## Table of product of resistivity and mean free path and mean nearest-neighbour distance for crystals of space group F-43m

Listed here are product of resistivity and mean free path and mean nearest-neighbour distance for 11 crystals of space group F-43m. They were obtained from calculations with GPAW 26.7.0 at the PBE level.

| crystal | resistivity × mean free path (×10⁻¹⁶ Ω m²) | mean nearest-neighbour distance (Å) |
|---|---|---|
| AlCd2Ag | 7.88 | 2.9627 |
| Mg2GaPt | 11.45 | 2.7832 |
| GaAg2Pt | 8.79 | 2.7765 |
| TaAlWMo | 6.99 | 2.7632 |
| TiAlWMo | 12.08 | 2.7341 |
| Li2GaPt | 8.85 | 2.6351 |
| AlCu2Mo | 11.11 | 2.6217 |
| Li2GaRh | 9.85 | 2.6045 |
| Li2CuGe | 10.24 | 2.5949 |
| AlCu2Ru | 13.50 | 2.5669 |
| AlNiCu2 | 6.87 | 2.5088 |

The product of resistivity and mean free path and the mean nearest-neighbour distance show no consistent trend with respect to each other here.